Listed below are 14 films that contain arsenic with their band gap, ionisation energy and electron affinity, calculated in the unnamed code at the r2SCAN level. The geometries had been relaxed with PBEsol before the present calculations.

```
crystal,crystal structure,film,band gap (eV),ionisation energy (eV),electron affinity (eV)
GaInAs2(11-20),R3m,6.2 Å,0.53,5.16,4.63
GaAlAs2(11-20),R3m,10.0 Å,1.04,5.39,4.35
Ga3AlAs4(11-20),R3m,4.0 Å,1.92,5.55,3.63
Ga4SbAsP2(11-20),R3m,8.0 Å,1.17,5.18,4.02
AlGa4InAs2P4(010),Cm,17.8 Å,1.06,5.41,4.35
GaIn2As3(11-20),P3m1,4.2 Å,1.85,5.37,3.52
Al5As2P3(100),Imm2,3.9 Å,2.48,6.14,3.66
Ga5AsP4(11-20),R3m,3.9 Å,2.04,5.72,3.68
Al3Ga2SbAs4(11-20),R3m,4.1 Å,1.93,5.59,3.66
Ga3InSbAs3(010),Cm,10.4 Å,0.92,5.04,4.12
AlGaAg2As2I2(100),C2,12.3 Å,1.18,5.21,4.03
RbCd4As3(11-20),R-3m,4.5 Å,1.35,4.18,2.83
Ga4InAs5(11-20),R3m,6.1 Å,0.49,5.20,4.71
Al2InAsP2(11-20),P3m1,4.0 Å,2.31,5.94,3.63
```

- As a tendency, the crystals with the larger electron affinities have the smaller band gaps.
- Al5As2P3(100) and RbCd4As3(11-20) depart from this tendency. The electron affinity of Al5As2P3(100) is larger (3.66 eV against 2.83 eV), but its band gap is larger (2.48 eV against 1.35 eV).
- For the 11 crystals that contain gallium, the mean electron affinity is 4.06 eV. The remaining entries average 3.37 eV.
- Ga4InAs5(11-20) shows the largest electron affinity in the table, 4.71 eV. The smallest electron affinity, 2.83 eV, belongs to RbCd4As3(11-20).